The table below lists the distance to the site's neighbours and change in volume per atom of 8 point defects in crystals that contain niobium, calculated with PBE in VASP 6.6.1.

```
crystal   crystal structure                                                             defect  mean distance to neighbours (Å)  change in volume (%)
NbVO5                    Cm                                         Hf-doped, cell of 28 atoms                           2.0215                  -0.3
Hf2Nb4C5                 C2                                         Ta-doped, cell of 33 atoms                           2.2197                   0.0
Ta2Nb3N5               Amm2                                                              20% C                           2.2396                   1.0
NbO                   Pm-3m                                                           16.7% Sb                           2.5093                   8.2
TaNb6N7               P-6m2                                                            14.3% F                           2.5570                  11.6
NbP                  I4_1md  As-doped, −2% biaxial strain in the (001) plane, cell of 36 atoms                           2.5677                   0.4
NbAl3Pt2             Pmc2_1                                                           12.5% Pd                           2.7637                   0.0
Nb6InSn                Pm-3                                         Al-doped, cell of 32 atoms                           2.8877                  -0.8
```

No clear relation between the change in volume per atom and the distance to the site's neighbours is apparent in this table.